### Surface energy, work function and density of states near the Fermi level computed for a set of films with (001) faces that contain germanium

Using r2SCAN in GPAW, we computed the surface energy, work function and density of states near the Fermi level of 9 films with (001) faces that contain germanium. The table summarizes these results.

```
crystal        crystal structure    film  surface energy (J/m²)  work function (eV)  DOS within 0.2 eV of the Fermi level (states/eV per atom)
BaPtGe(001)                P2_13  13.5 Å                    1.0               2.905                                                        0.4
HfGe2(001)                  Cmcm   7.5 Å                    1.2               4.292                                                        0.4
Ta3Si5Ge(001)                 C2  13.2 Å                    2.5               4.358                                                        0.5
TiSiGe(001)                 P2/c   8.4 Å                    1.7               4.378                                                        0.6
Ni2SiGe(001)              P2_1/m   5.7 Å                    1.5               4.461                                                        0.5
NiGe(001)                   Pnma  11.5 Å                    1.6               4.558                                                        0.4
GeC(001)               rock salt  15.2 Å                    0.8               4.618                                                        0.4
CoIrSiGe(001)               P2_1   4.7 Å                    1.4               4.755                                                        0.3
PtGe(001)                   Pnma   6.1 Å                    1.2               4.763                                                        0.5
```

The work function spans from 2.905 eV for BaPtGe(001) to 4.763 eV for PtGe(001). The work function and the surface energy show no clear relation in this table. Ta3Si5Ge(001) and TiSiGe(001) have nearly the same work function, at 4.358 eV and 4.378 eV. Their surface energies differ clearly, at 2.5 J/m² and 1.7 J/m².